**Computed density of states near the Fermi level, density and Poisson's ratio: crystals that contain tungsten**

Below are density of states near the Fermi level, density and Poisson's ratio of 9 crystals that contain tungsten, all computed with r2SCAN using VASP 6.6.1.

```
crystal	DOS within 0.2 eV of the Fermi level (states/eV per atom)	density (g/cm³)	Poisson's ratio
WS3 (ReO3 type)	0.61	4.604	0.308
ScWO4 (Cmmm)	0.27	6.938	0.316
SrWO3 (cubic perovskite)	0.33	8.348	0.326
WSi2 (I4/mmm)	0.07	9.893	0.158
WSiGe (I4mm)	0.10	11.094	0.165
MgW2 (cubic Laves)	0.95	12.027	0.328
Ta2WB6 (R-3m)	0.34	12.451	0.250
Nb4W5 (P-3m1)	0.55	14.235	0.336
NbW2 (cubic Laves)	1.00	14.595	0.353
```

The Poisson's ratio spans from 0.158 for WSi2 to 0.353 for NbW2. A higher density of states near the Fermi level mostly goes with a higher Poisson's ratio. This does not hold for WS3 and SrWO3. Although WS3 has the higher density of states near the Fermi level (0.61 states/eV per atom against 0.33 states/eV per atom), its Poisson's ratio of 0.308 is lower than the 0.326 of SrWO3.